How crystals that contain silicon compare: minimum direct gaps

GPAW 26.7.0 was used to compute the minimum direct gaps of 11 crystals that contain silicon with HSE06@PBE. The table collects the results. These calculations start from structures that were already relaxed with PBE+D3(BJ). The mean atomic mass is not a calculated result. It follows directly from each formula.

<table>
<tr><th>crystal</th><th>structure</th><th>mean atomic mass (u)</th><th>minimum direct gap (eV)</th></tr>
<tr><td>Si2AsP</td><td>Cm</td><td>40.5</td><td>1.3</td></tr>
<tr><td>SiPbN2</td><td>P3m1</td><td>65.8</td><td>1.9</td></tr>
<tr><td>Hg2SiO4</td><td>Fddd</td><td>70.5</td><td>2.9</td></tr>
<tr><td>Si3As2O9</td><td>P6_3/m</td><td>27.0</td><td>6.6</td></tr>
<tr><td>BaSiN2</td><td>R3m</td><td>48.4</td><td>2.3</td></tr>
<tr><td>SiSn3S8</td><td>C2/m</td><td>53.4</td><td>2.0</td></tr>
<tr><td>SiO2</td><td>I4/mcm</td><td>20.0</td><td>7.2</td></tr>
<tr><td>SiSn3Se8</td><td>P-3m1</td><td>84.7</td><td>1.3</td></tr>
<tr><td>Si2CO2</td><td>I-4m2</td><td>20.0</td><td>4.1</td></tr>
<tr><td>ZnSiN2</td><td>R3m</td><td>30.4</td><td>2.2</td></tr>
<tr><td>SiS2</td><td>P2_1/c</td><td>30.7</td><td>4.1</td></tr>
</table>

As a rule, the minimum direct gap goes down as the mean atomic mass goes up. It is a tendency, not a law. The tendency does not hold for Hg2SiO4 and Si2AsP. With 70.5 u against 40.5 u, Hg2SiO4 has the higher mean atomic mass, but with 2.9 eV against 1.3 eV, its minimum direct gap is larger. Group the crystals by whether they contain oxygen. The 4 that do have a mean minimum direct gap of 5.2 eV. The others have 2.2 eV.